# Computed minimum direct gaps of selected crystals that contain titanium

The table below lists the minimum direct gaps of 13 crystals that contain titanium, calculated with vdW-DF-C09 in SIESTA. All structures used here had first been relaxed with PBEsol. The mean atomic mass is taken from the formula of each crystal, not from the calculations.

| crystal | structure | mean atomic mass (u) | minimum direct gap (eV) |
|---|---|---|---|
| TiCoCuO4 | Imma | 33.48 | 0.54 |
| Ti2FeRuO6 | R3 | 34.86 | 0.62 |
| K2MgTiO4 | Pmm2 | 26.80 | 0.64 |
| TiMnO3 | R3c | 30.16 | 0.88 |
| TiNiO3 | R3c | 30.91 | 0.97 |
| Hf2TiO6 | I4/mmm | 55.65 | 1.51 |
| ZrTiO4 | Cmmm | 33.85 | 2.23 |
| TiO2 | I4_1/amd | 26.62 | 2.46 |
| ZrTi3O8 | Cm | 30.23 | 2.63 |
| La2TiZnO6 | Fm-3m | 48.71 | 2.78 |
| Sr2ZrTiO6 | Pmm2 | 41.03 | 2.90 |
| Zr3TiO8 | I-42m | 37.46 | 3.50 |
| TiO2 | P3_121 | 26.62 | 3.50 |

The 4 crystals that contain zirconium have a mean minimum direct gap of 2.81 eV, and the others one of 1.54 eV. No clear connection between the minimum direct gap and the mean atomic mass can be seen among these crystals.